# Calculated formation energy and lattice parameter c of crystals of space group P-4m2 that contain oxygen

This data set lists the formation energy and lattice parameter c of 7 crystals of space group P-4m2 that contain oxygen. All values were calculated with WC in SIESTA.

```
crystal  formation energy (eV/atom)   c (Å)
BiVO4                        -1.633  5.8855
ZrGeO4                       -2.425  5.3550
LuTaO4                       -3.319  5.2905
ZrHfO4                       -3.647  5.1634
ZrTiO4                       -3.321  5.1477
ZnCdO2                       -1.281  4.8874
MgCdO2                       -1.870  4.8753
```

Across the set, formation energy ranges from -3.647 eV/atom for ZrHfO4 to -1.281 eV/atom for ZnCdO2. The lattice parameter c of a crystal here gives little indication of its formation energy. Splitting the table, the 3 crystals that contain zirconium average -3.131 eV/atom in formation energy, and the remainder -2.026 eV/atom.